# Crystals of space group C2/m that contain chlorine: maximum zone-centre phonon frequency without LO shift, lattice parameter c and formation energy

I calculated the maximum zone-centre phonon frequency without LO shift, lattice parameter c and formation energy of 6 crystals of space group C2/m that contain chlorine with SevenNet-0 in SevenNet, and the table below lists the results. Mean atomic masses follow from the formulas and are given here only for comparison.

| crystal | max. phonon at Γ, no LO shift (cm⁻¹) | c (Å) | formation energy (eV/atom) | mean atomic mass (u) |
|---|---|---|---|---|
| La4PClO4 | 427.26 | 8.15 | -2.9778 | 68.61 |
| CaH2Se3CCl | 2090.97 | 7.83 | -0.5302 | 40.81 |
| Ba2SiN2Cl2 | 1037.61 | 7.57 | -1.4001 | 57.38 |
| Lu4PClO4 | 556.06 | 7.67 | -3.0315 | 83.03 |
| Sr2SiN2Cl2 | 1057.05 | 7.23 | -1.3865 | 43.18 |
| MnBiS2Cl | 274.10 | 9.44 | -0.6625 | 72.70 |

I see the lattice parameter c and the maximum zone-centre phonon frequency without LO shift moving in opposite directions in most cases: a crystal with a larger lattice parameter c usually has a lower maximum zone-centre phonon frequency without LO shift. An exception I find is CaH2Se3CCl, whose lattice parameter c (7.83 Å) is larger than that of Ba2SiN2Cl2 (7.57 Å) while its maximum zone-centre phonon frequency without LO shift (2090.97 cm⁻¹) is higher than that of Ba2SiN2Cl2 (1037.61 cm⁻¹). Of all entries, MnBiS2Cl comes out with the largest lattice parameter c (9.44 Å), while Sr2SiN2Cl2 has the smallest (7.23 Å).